**Crystals that contain oxygen: basal-plane lattice thermal conductivity at 300 K and density**

Calculations with PBEsol, carried out in VASP 6.6.1, yielded the basal-plane lattice thermal conductivity at 300 K and density of the 7 crystals that contain oxygen shown in the table.

```
crystal             basal-plane lattice thermal conductivity at 300 K (W/(m K))  density (g/cm³)
Na2O (rutile)                                                               6.4              2.1
Li8PbO6 (R-3)                                                               3.5              4.3
Li8PtO6 (R-3)                                                               4.3              4.6
TiSnO4 (I4_1md)                                                             6.5              5.6
LaBi2ClO4 (P4/mmm)                                                          6.4              7.8
YBi2IO4 (P4/mmm)                                                            8.4              8.1
AlAuO2 (P6_3/mmc)                                                          41.2              9.6
```

Among the crystals listed, AlAuO2 has the highest basal-plane lattice thermal conductivity at 300 K, at 41.2 W/(m K), and Li8PbO6 the lowest, at 3.5 W/(m K). In most cases, the density is higher where the basal-plane lattice thermal conductivity at 300 K is higher. The tendency is not followed by Na2O and Li8PtO6. Although the basal-plane lattice thermal conductivity at 300 K of Na2O is higher (6.4 W/(m K) against 4.3 W/(m K)), its density is lower than that of Li8PtO6 (2.1 g/cm³ against 4.6 g/cm³). Although the basal-plane lattice thermal conductivity at 300 K is almost equal for Na2O (6.4 W/(m K)) and TiSnO4 (6.5 W/(m K)), the density differs markedly, being 2.1 g/cm³ and 5.6 g/cm³ respectively.